Crystals that contain zinc: elastic constant C11 and minimum optical phonon frequency

For 11 crystals that contain zinc, the elastic constant C11 and minimum optical phonon frequency were calculated with SevenNet-0, using SevenNet 0.13.0. The results are collected in the table that follows.

| crystal | C11 (GPa) | min. optical phonon at Γ (cm⁻¹) |
|---|---|---|
| ScZnGaC2 (P-4m2) | 183.60 | 122 |
| MgZnSn2O6 (R3) | 254.84 | 117 |
| ZnCdSn2O6 (R3) | 239.28 | 98 |
| CaZn5O6 (R3) | 166.47 | 94 |
| ScZnInO4 (R3m) | 235.53 | 78 |
| HfZn2PbO6 (R3) | 234.26 | 59 |
| Zn5HgSe2S4 (P3m1) | 91.38 | 26 |
| MnZnCrAl9 (P-6m2) | 166.89 | -45 |
| MnZnAl9W (P-6m2) | 135.51 | -46 |
| VMnZnAl9 (P-6m2) | 147.41 | -49 |
| ZnPbSe2 (R-3m) | 57.91 | -61 |

Among these crystals, ScZnGaC2 has the highest minimum optical phonon frequency, at 122 cm⁻¹, and ZnPbSe2 the lowest, at -61 cm⁻¹. There is a general tendency for the minimum optical phonon frequency to be higher where the elastic constant C11 is higher. One departure from the rule concerns ZnCdSn2O6 and ScZnGaC2. Although ZnCdSn2O6 has the higher elastic constant C11 (239.28 GPa, compared with 183.60 GPa), its minimum optical phonon frequency of 98 cm⁻¹ is lower than the 122 cm⁻¹ of ScZnGaC2. In the table of phonon frequencies, a negative value stands for an imaginary frequency. Its presence means that the structure is not stable in this form.